# Calculated lattice parameter b, band gap and volume per atom of crystals of space group P1 that contain tellurium

The table below lists the lattice parameter b, band gap and volume per atom of 7 crystals of space group P1 that contain tellurium, all calculated with r2SCAN+D3(BJ) in the unnamed plane-wave code.

```
crystal        b (Å)  band gap (eV)  volume per atom (Å³)
Ti3Te4S2      6.2199           0.00                 25.19
BeCu2GeTe3Se  5.7994           0.18                 23.76
BeCu2GeTeSe3  5.5977           0.41                 21.15
AlGa3Te10     8.3355           0.65                 32.17
Al3GaTe10     8.3008           0.94                 32.39
AsTeS2        5.9546           1.11                 29.36
MgZnCd2TeSe3  6.0582           1.67                 27.59
```

At one end of the range of lattice parameters b stands AlGa3Te10, with 8.3355 Å. At the other end is BeCu2GeTeSe3, with 5.5977 Å. Crystals with a larger lattice parameter b tend, on the whole, to have a larger volume per atom as well. This does not hold for every pair. Although the lattice parameter b of Ti3Te4S2 (6.2199 Å) is larger than that of AsTeS2 (5.9546 Å), the volume per atom of Ti3Te4S2 is smaller: 25.19 Å³ against 29.36 Å³. If we group together the 3 crystals that contain selenium, their lattice parameters b average 5.8184 Å. The other crystals average 7.2027 Å.